**Results for films that contain chromium: density of states near the Fermi level and maximum atomic spin moment**

Here we turn to 11 films that contain chromium. Their density of states near the Fermi level and maximum atomic spin moment, as listed in the table, come from calculations with LDA performed in CP2K. For the structures themselves, a prior relaxation with PBEsol was used.

<table>
<tr><th>crystal</th><th>crystal structure</th><th>film</th><th>DOS within 0.2 eV of the Fermi level (states/eV per atom)</th><th>max. spin moment of an atom (μB)</th></tr>
<tr><td>Ti2CrN3(001)</td><td>Immm</td><td>17.5 Å</td><td>0.846</td><td>0.0</td></tr>
<tr><td>Ti8Cr4C3O3(110)</td><td>–</td><td>7 Å, Cr at the surface</td><td>1.346</td><td>0.0</td></tr>
<tr><td>CrMoSi2(001)</td><td>P2_1</td><td>4.7 Å</td><td>0.876</td><td>0.1</td></tr>
<tr><td>CrMo3C2N2(11-20)</td><td>P-3m1</td><td>4.2 Å</td><td>0.749</td><td>0.6</td></tr>
<tr><td>CrB(001)</td><td>Cmcm</td><td>4.3 Å</td><td>0.785</td><td>1.3</td></tr>
<tr><td>CrO2(100)</td><td>P4_2/mnm</td><td>6.6 Å</td><td>0.409</td><td>2.5</td></tr>
<tr><td>Cr2SbAs(100)</td><td>Pmn2_1</td><td>3.6 Å</td><td>0.545</td><td>3.2</td></tr>
<tr><td>MnCrAs2(010)</td><td>Pmc2_1</td><td>6.1 Å</td><td>0.683</td><td>3.3</td></tr>
<tr><td>CrSb(10-10)</td><td>NiAs type</td><td>13.7 Å</td><td>0.509</td><td>3.4</td></tr>
<tr><td>CrTe(10-10)</td><td>NiAs type</td><td>10.5 Å</td><td>0.581</td><td>4.1</td></tr>
<tr><td>ZnCrTe2(11-20)</td><td>R-3m</td><td>3.9 Å</td><td>0.416</td><td>4.1</td></tr>
</table>

No crystal in the table exceeds Ti8Cr4C3O3(110) in density of states near the Fermi level (1.346 states/eV per atom), and none falls below CrO2(100) (0.409 states/eV per atom). Crystals with a higher density of states near the Fermi level tend to have a smaller maximum atomic spin moment. The tendency is not without exceptions. Thus CrTe(10-10) has a higher density of states near the Fermi level than CrO2(100) (0.581 states/eV per atom against 0.409 states/eV per atom), yet its maximum atomic spin moment is larger: 4.1 μB compared with 2.5 μB.